Crystals that contain silicon: volume per atom, density and formation energy

Each row of the table is one of 8 crystals that contain silicon. The columns hold volume per atom, density and formation energy. These were obtained from calculations with PBEsol in VASP 6.6.1.

| crystal | structure | volume per atom (Å³) | density (g/cm³) | formation energy (eV/atom) |
|---|---|---|---|---|
| Si9Sn7 | R3m | 25.96 | 4.333 | 0.1509 |
| ZnSiAsP | P3m1 | 20.31 | 4.076 | −0.1507 |
| ZrAuSiAs | P4/nmm | 17.51 | 9.273 | −0.5604 |
| HfTa2Si2Ge4 | P2 | 15.71 | 10.416 | −0.4539 |
| LiRu3Si2 | P6/mmm | 15.34 | 6.607 | −0.0576 |
| Ti2W2Si3Ge | Pm | 14.84 | 8.679 | −0.3101 |
| MoSiGe | P4/mmm | 14.06 | 7.743 | −0.3965 |
| W2SiGeO8 | Pmmm | 10.10 | 8.173 | −2.0134 |

The highest density in the table is that of HfTa2Si2Ge4, 10.416 g/cm³. The lowest is that of ZnSiAsP, 4.076 g/cm³. The formation energy and the density mostly move in opposite directions. Where the formation energy is higher, the density is usually lower. HfTa2Si2Ge4 and W2SiGeO8 are an example of an exception. Although the formation energy of HfTa2Si2Ge4 is higher, at −0.4539 eV/atom against −2.0134 eV/atom, its density is higher, at 10.416 g/cm³ against 8.173 g/cm³.